# Calculated lattice parameter a and density of crystals with the fcc structure

The table lists the lattice parameter a and density of 10 crystals with the fcc structure, calculated with PBE in VASP.

```
crystal  a (Å)  density (g/cm³)
Ca        5.53             1.57
Sm        5.34             6.54
La        5.29             6.24
Tl        5.01            10.82
Te        4.83             7.52
In        4.79             6.94
Mg        4.52             1.75
Ge        4.28             6.16
Mn        3.50             8.50
C         3.08             2.72
```

The density and the lattice parameter a show no clear relation in this table. At 5.53 Å, the lattice parameter a of Ca is the largest in the table. The smallest is that of C, at 3.08 Å.